### Table of Fermi velocity and density of states near the Fermi level, crystals that contain tungsten

The table lists Fermi velocity and density of states near the Fermi level for 7 crystals that contain tungsten, calculated with LDA in Elk. All structures were relaxed with PBEsol before these calculations. The mean atomic mass column comes from the chemical formula, not from the calculations.

```
crystal  structure  mean atomic mass (u)  mean Fermi velocity (×10⁵ m/s)  DOS within 0.2 eV of the Fermi level (states/eV per atom)
WMoC          P3m1                  97.3                           6.583                                                       0.46
WN        wurtzite                  98.9                           4.019                                                       0.67
WSe3     ReO3 type                 105.2                           6.012                                                       0.69
NbWMo2        P2/m                 117.2                           7.538                                                       0.47
TaWC          P3m1                 125.6                           6.716                                                       0.33
NiW2      fluorite                 142.1                           3.666                                                       1.23
W2Mo        I4/mmm                 154.5                           7.458                                                       0.51
```

The highest density of states near the Fermi level in the table belongs to NiW2 (1.23 states/eV per atom), the lowest to TaWC (0.33 states/eV per atom). Crystals with a higher Fermi velocity mostly have a lower density of states near the Fermi level. The tendency does not hold for NbWMo2 and TaWC. Despite a higher Fermi velocity (7.538 ×10⁵ m/s against 6.716 ×10⁵ m/s), NbWMo2 has a higher density of states near the Fermi level, 0.47 states/eV per atom against 0.33 states/eV per atom. Likewise, W2Mo does not follow the tendency when set against WMoC. Its Fermi velocity is higher (7.458 ×10⁵ m/s compared with 6.583 ×10⁵ m/s), and still its density of states near the Fermi level is higher (0.51 states/eV per atom compared with 0.46 states/eV per atom). For the 3 crystals that contain molybdenum, the mean density of states near the Fermi level comes to 0.48 states/eV per atom. The other crystals give 0.73 states/eV per atom.